For each of 9 films with (11-20) faces that contain arsenic, we calculated the electron affinity and minimum direct gap with HSEsol, using VASP 6.6.1. The structures were not relaxed with the method used for these calculations. They come from an earlier relaxation with PBE.

```
crystal,crystal structure,film,electron affinity (eV),minimum direct gap (eV)
Al3As2P(11-20),P3m1,4.0 Å,3.529,2.924
In2SbAs(11-20),P3m1,4.5 Å,3.458,2.150
GaIn2As3(11-20),P3m1,10.7 Å,4.130,1.233
AlGaSbAs(11-20),P3m1,8.5 Å,3.786,1.733
GaInAs2(11-20),R3m,8.4 Å,3.869,1.516
GaIn2SbAs2(11-20),P3m1,6.6 Å,4.383,1.205
GaInSbAs(11-20),R3m,8.8 Å,3.825,1.343
Ga4SbAsP2(11-20),–,"8 Å, As at the surface",3.765,1.938
ZnSnAs2(11-20),P3m1,6.3 Å,5.058,0.947
```

On the whole, the larger the electron affinity, the smaller the minimum direct gap. Al3As2P(11-20) goes against the trend when set beside In2SbAs(11-20). Its electron affinity is larger, 3.529 eV against 3.458 eV, while its minimum direct gap is larger, 2.924 eV against 2.150 eV. Al3As2P(11-20) has the largest minimum direct gap in the set, at 2.924 eV, while the smallest minimum direct gap belongs to ZnSnAs2(11-20), at 0.947 eV.